The following values of mean nearest-neighbour distance, density, minimum optical phonon frequency and lattice parameter c for 7 crystals of space group Imm2 are calculated, not measured. The calculations used PBEsol+D3 as implemented in SIESTA 5.4.2.

```
crystal   mean nearest-neighbour distance (Å)  density (g/cm³)  min. optical phonon at Γ (cm⁻¹)  c (Å)
LiNO2                                  1.5096             2.24                            148.9  4.959
NaNO2                                  1.5699             2.22                            133.9  5.452
Al3AsP2                                2.3808             2.84                            103.1  5.533
KNO2                                   1.6455             1.98                             99.5  6.186
In3AsP2                                2.5591             5.07                             53.5  5.942
GaIn2As3                               2.5183             5.52                             49.2  5.957
GaIn2Sb3                               2.7074             5.67                             37.9  6.380
```

Crystals with a higher minimum optical phonon frequency generally have a smaller mean nearest-neighbour distance, though not without exception. Al3AsP2 and KNO2 run against this trend. The minimum optical phonon frequency of Al3AsP2 is higher (103.1 cm⁻¹ versus 99.5 cm⁻¹), while its mean nearest-neighbour distance is larger (2.3808 Å versus 1.6455 Å).